**Crystals that contain scandium: volume per atom, density and band gap**

The volume per atom, density and band gap tabulated here were calculated for 14 crystals that contain scandium. The calculations used PBEsol and were run in SIESTA.

| crystal | volume per atom (Å³) | density (g/cm³) | band gap (eV) |
|---|---|---|---|
| KScF4 (I-4m2) | 16.4 | 2.7 | 5.9 |
| Na2LiSc3S6 (P2/m) | 17.9 | 2.9 | 0.0 |
| ScAsO4 (I4_1/amd) | 11.6 | 4.4 | 3.3 |
| ScAlCdO4 (R3m) | 12.3 | 4.8 | 1.7 |
| Sr2ScNbO6 (P4/mmm) | 13.2 | 5.2 | 0.6 |
| Sc2AlInN4 (C2/m) | 10.9 | 5.5 | 1.6 |
| LaScO3 (P2/m) | 13.7 | 5.6 | 2.8 |
| ScAgO2 (R-3m) | 13.6 | 5.6 | 2.1 |
| ScInTe2Se (P2/m) | 27.1 | 6.1 | 0.0 |
| ScAlCdAg (F-43m) | 18.4 | 6.6 | 0.0 |
| La2ScTa (Pmm2) | 25.5 | 8.2 | 0.0 |
| ScTaPb2O6 (P4/mmm) | 13.3 | 9.2 | 1.9 |
| ScGa2Au (Heusler) | 17.1 | 9.3 | 0.0 |
| ScTa (P4/mmm) | 19.5 | 9.6 | 0.0 |

There is a general tendency for the volume per atom to be smaller where the band gap is larger, although the pattern is not strict. One departure from the trend involves KScF4 and Sc2AlInN4. The band gap is 5.9 eV for KScF4 and 1.6 eV for Sc2AlInN4, whereas the volume per atom is 16.4 Å³ and 10.9 Å³ respectively, so the volume per atom of KScF4 is larger despite its larger band gap. LaScO3 and ScAlCdO4 also run against the tendency, in that the larger band gap belongs to LaScO3 (2.8 eV, against 1.7 eV for ScAlCdO4), while the volume per atom of LaScO3, 13.7 Å³, is larger than the 12.3 Å³ found for ScAlCdO4.